For 10 crystals that contain zinc, degree of spin polarisation near the Fermi level and net spin moment per atom were calculated with r2SCAN, using GPAW 26.7.0. The results are collected below.

| crystal | structure | degree of spin polarisation (%) | net moment per atom (μB) |
|---|---|---|---|
| Hf2ZnCuO6 | R3 | 100.00 | 0.100 |
| ZnCuSn2O6 | R3 | 100.00 | 0.100 |
| Zn2CdCuO4 | P3m1 | 96.71 | 0.125 |
| ZnCuO2 | I-42d | 93.88 | 0.250 |
| ZnCo | CsCl type | 74.47 | 0.578 |
| CeZnCu | Imm2 | 64.92 | 0.260 |
| ZnCo3C | Pm-3m | 51.48 | 0.915 |
| MnZn | CsCl type | 39.19 | 1.898 |
| ZnFe5 | Cmmm | 38.57 | 2.171 |
| V3Zn | Cu3Au type | 9.93 | 0.417 |

The 4 crystals that contain oxygen have a mean degree of spin polarisation near the Fermi level of 97.65 %, the others one of 46.43 %. Most crystals with a larger net spin moment per atom have a lower degree of spin polarisation near the Fermi level, with some exceptions. Compare ZnCo3C and V3Zn. With 0.915 μB, the net spin moment per atom of ZnCo3C is larger than the 0.417 μB of V3Zn, yet its degree of spin polarisation near the Fermi level, 51.48 %, is higher than 9.93 %.